**Calculated maximum gap near the Fermi level, maximum shift of a host atom and defect formation energy of point defects in crystals that contain indium**

The table below lists the maximum gap near the Fermi level, maximum shift of a host atom and defect formation energy of 12 point defects in crystals that contain indium, as I calculated them with PBEsol in VASP.

```
crystal,crystal structure,defect,max. gap near the Fermi level (eV),max. shift of a host atom (Å),defect formation energy (eV)
Ga2InN3,P3m1,"Ga-on-In antisite (site 1 of 2), cell of 36 atoms",0.603,0.18,-1.59
ScInN2,P3m1,"In interstitial, cell of 37 atoms",0.658,0.94,5.43
In2Ge2O7,Fd-3m,"O vacancy (4-fold site), cell of 43 atoms",1.376,0.08,4.13
GaInO3,R-3,"Ga interstitial, cell of 41 atoms",1.135,1.40,4.52
Y3InN4,Cmmm,"O interstitial, cell of 33 atoms",0.832,0.40,-0.38
ScAlIn2O6,R3,"Li interstitial, cell of 41 atoms",2.698,0.31,0.06
GaIn3N4,P3m1,"N vacancy (site 2 of 4), cell of 31 atoms",0.683,0.09,1.48
AlInAs2,P-4m2,"Al-on-In antisite, cell of 32 atoms",0.704,0.14,-0.47
Al2GaInO6,R3,"Li interstitial, cell of 41 atoms",2.920,0.28,0.86
MgAlInO4,R3m,"Al vacancy, cell of 27 atoms",2.276,0.39,11.77
Ga3InP4,R3m,"Ga-on-P antisite (site 3 of 4), cell of 32 atoms",0.347,0.09,2.19
InAlSb2,P-4m2,"In-on-Al antisite, cell of 32 atoms",0.453,0.12,0.07
```

In this table the highest defect formation energy belongs to the Al vacancy in MgAlInO4, with 11.77 eV, and the lowest defect formation energy to the Ga-on-In antisite in Ga2InN3, with -1.59 eV. I see no clear relation between the defect formation energy and the maximum shift of a host atom in this table.